The table lists 14 films with (100) faces. For each, it gives the mean nearest-neighbour distance and work function. All values were calculated with PBEsol in Quantum ESPRESSO.

```
crystal          crystal structure                    film  mean nearest-neighbour distance (Å)  work function (eV)
SrCu2Sb2(100)               P4/nmm                   6.8 Å                                2.725               4.118
W4Mo(100)                     C2/m                  19.3 Å                                2.654               4.407
TaMo2(100)                    Fmmm                   6.3 Å                                2.582               3.995
ReMo2(100)                    Fmmm                   6.2 Å                                2.530               4.119
HfNiGe2(100)                Pmn2_1                   5.8 Å                                2.507               4.389
CdCoAs(100)                 P4/nmm                   8.0 Å                                2.411               4.434
NiRuGe2(100)                Pmn2_1                   7.9 Å                                2.364               4.638
Co2PdRe3B3(100)                  –  8 Å, Pd at the surface                                2.143               5.295
TaNbN2(100)                   Imm2                   4.3 Å                                2.071               4.860
Nb4V2C3N3(100)                C2/m                   9.1 Å                                2.038               3.875
Sc3Al2N5(100)                 C2/m                   4.4 Å                                1.947               3.401
WMoO4(100)                    Cmmm                  13.9 Å                                1.942               5.481
TiNbO4(100)                   Cmmm                   9.9 Å                                1.918               4.785
MgGaN(100)                  P4/nmm                   6.3 Å                                1.914               3.699
```

SrCu2Sb2(100) has the largest mean nearest-neighbour distance in the table, at 2.725 Å. MgGaN(100) has the smallest, at 1.914 Å. Sort the crystals by mean nearest-neighbour distance. The work function then shows no clear order. Compare Sc3Al2N5(100) with WMoO4(100). The mean nearest-neighbour distance is almost equal, 1.947 Å against 1.942 Å. The work function is not: 3.401 eV against 5.481 eV.